### Calculated elastic constant C11, elastic constant C12, shear modulus and elastic constant C44 of crystals that contain indium

For 15 crystals that contain indium, the elastic constant C11, elastic constant C12, shear modulus and elastic constant C44 were obtained from PBEsol calculations carried out with the unnamed code, and the results are collected in the following table.

\begin{tabular}{lrrrrr}
\hline
crystal & structure & C11 (GPa) & C12 (GPa) & shear modulus (GPa) & C44 (GPa) \\
\hline
AgInTe2 & R3m & 62 & 43 & 11 & 10 \\
In2AuP3 & P3m1 & 116 & 66 & 13 & 5 \\
In2CuAu & P-3m1 & 97 & 83 & 18 & 37 \\
Ga2InBi2P & P3m1 & 69 & 33 & 18 & 17 \\
In4CdSb4S & R3m & 74 & 31 & 20 & 17 \\
Mg2InCuS4 & I-42m & 82 & 59 & 21 & 30 \\
Ga2In5Sb7 & R3m & 77 & 30 & 22 & 20 \\
AlGa3In2Sb6 & P3m1 & 83 & 33 & 25 & 20 \\
InCuSn & half-Heusler & 113 & 53 & 25 & 22 \\
AlGa2In3As6 & P31m & 104 & 43 & 31 & 26 \\
InNiSb & half-Heusler & 158 & 65 & 37 & 33 \\
AlInP2 & P-4m2 & 136 & 36 & 38 & 50 \\
MgAlInO4 & R3m & 254 & 131 & 67 & 69 \\
Sc3GaInN5 & R3m & 398 & 132 & 111 & 92 \\
ScAlInN3 & P-3m1 & 408 & 130 & 134 & 121 \\
\hline
\end{tabular}

As a rule, those crystals whose elastic constant C44 is higher also have a shear modulus that is higher. An exception is In2CuAu compared with AlGa3In2Sb6. Its elastic constant C44 is higher: 37 GPa versus 20 GPa. Its shear modulus is lower: 18 GPa versus 25 GPa.